The table lists the band gaps of 11 crystals that contain potassium, which we calculate with WC in GPAW. The crystal structures stem from an earlier PBEsol relaxation. The formula alone fixes the mean atomic mass, so the calculations do not affect it.

```
crystal,mean atomic mass (u),band gap (eV)
K2NaGaAs2 (Ibam),53.5,0.92
KLi3H8N4 (I-4),7.8,2.34
K2ZrWSe6 (P4/mmm),82.7,0.00
K3TaNb2O9 (Cm),41.9,2.01
KYAu10 (P6/mmm),174.8,0.00
K2PtF4 (I4/mmm),49.9,0.00
KCl (CsCl type),37.3,4.89
K2TaNbO6 (P4/mmm),44.8,1.57
K3ZnH5 (I4/mcm),20.9,3.57
KBiS2 (R-3m),78.0,1.36
K2HgBiF6 (Fm-3m),60.2,0.00
```

Where the band gap is larger, the mean atomic mass is usually lower. KBiS2 and K2PtF4 run against this tendency: KBiS2 has the larger band gap of the two (1.36 eV against 0.00 eV), yet its mean atomic mass, 78.0 u, is higher than that of K2PtF4, 49.9 u.